# Crystals with the cubic perovskite structure: calculated band gap and volume per atom

The following table gives the band gap and volume per atom for 9 crystals with the cubic perovskite structure. These values come from RPBE calculations carried out in GPAW. The mean atomic mass follows from the formula alone and does not depend on the calculations.

```json
[
  {"crystal": "RbCdF3", "band gap (eV)": 3.235, "mean atomic mass (u)": 51, "volume per atom (Å³)": 19.13},
  {"crystal": "TiGeO3", "band gap (eV)": 1.962, "mean atomic mass (u)": 34, "volume per atom (Å³)": 11.97},
  {"crystal": "CaTiO3", "band gap (eV)": 1.888, "mean atomic mass (u)": 27, "volume per atom (Å³)": 12.07},
  {"crystal": "SrTiO3", "band gap (eV)": 1.833, "mean atomic mass (u)": 37, "volume per atom (Å³)": 12.59},
  {"crystal": "BaTiO3", "band gap (eV)": 1.725, "mean atomic mass (u)": 47, "volume per atom (Å³)": 13.43},
  {"crystal": "PbTiO3", "band gap (eV)": 1.698, "mean atomic mass (u)": 61, "volume per atom (Å³)": 12.83},
  {"crystal": "MgTiO3", "band gap (eV)": 1.679, "mean atomic mass (u)": 24, "volume per atom (Å³)": 11.56},
  {"crystal": "BaSnO3", "band gap (eV)": 0.262, "mean atomic mass (u)": 61, "volume per atom (Å³)": 14.96},
  {"crystal": "ZnCuH3", "band gap (eV)": 0.000, "mean atomic mass (u)": 26, "volume per atom (Å³)": 9.14}
]
```

Crystals with a higher mean atomic mass tend to have a larger volume per atom as well. The trend does not hold for PbTiO3 and RbCdF3. Although the mean atomic mass of PbTiO3 is higher (61 u compared with 51 u), its volume per atom is smaller, at 12.83 Å³ against 19.13 Å³. The largest volume per atom in the set belongs to RbCdF3, at 19.13 Å³, while ZnCuH3 has the smallest volume per atom, at 9.14 Å³.